We calculated the Poisson's ratio and density of 9 crystals of space group P-42m with PET-OMAD-S, using UPET, and collected the results in the table. The formula alone determines the mean atomic mass, so that column is not a result of the calculations.

| crystal | Poisson's ratio | mean atomic mass (u) | density (g/cm³) |
|---|---|---|---|
| CaAl2Te4 | 0.40 | 86.35 | 4.014 |
| Al2HgTe4 | 0.30 | 109.28 | 5.735 |
| Ga3InTl4Se8 | 0.29 | 110.83 | 7.131 |
| Al4Bi2SbAs | 0.28 | 90.32 | 5.215 |
| AlGa2InSb4 | 0.27 | 96.04 | 5.295 |
| AlGa2InAs4 | 0.27 | 72.62 | 5.004 |
| Si5GeC2 | 0.27 | 29.63 | 3.331 |
| LiVCu2S4 | 0.27 | 39.15 | 3.135 |
| Si14GeC | 0.26 | 29.86 | 2.659 |

Among these crystals, Si14GeC has the lowest Poisson's ratio (0.26) and CaAl2Te4 the highest (0.40). There is a clear tendency in the table. Crystals whose Poisson's ratio is higher usually have a mean atomic mass that is higher. An exception is CaAl2Te4: its Poisson's ratio is higher than that of Ga3InTl4Se8 (0.40 against 0.29), yet its mean atomic mass is lower (86.35 u against 110.83 u).